Here are 12 crystals that contain chromium, each with its formation energy and net spin moment per atom. None of these numbers is measured. They come from r2SCAN+rVV10 calculations that I ran in VASP.

```
crystal    structure  formation energy (eV/atom)  net moment per atom (μB)
CrSb2F12         P-1                      -2.574                      0.27
VCrO3            R3c                      -2.571                      1.00
CrClO           Pmmn                      -2.044                      1.00
CrCl3            R-3                      -1.558                      0.75
CrCoS2Br2     P2_1/m                      -0.892                      0.50
CrSiS3           R-3                      -0.887                      0.60
Cr2TeI2O        Pmm2                      -0.745                      1.03
CrSiSe3          R-3                      -0.662                      0.60
CrSe2          Fd-3m                      -0.616                      0.78
Zn2CrSe4       P-42m                      -0.518                      0.29
VCrP2Se8          C2                      -0.441                      0.42
CrSiTe3          R-3                      -0.321                      0.60
```

In this table I find no clear connection between the net spin moment per atom and the formation energy. The 3 crystals that contain oxygen average 1.01 μB in net spin moment per atom. The remaining ones average 0.53 μB.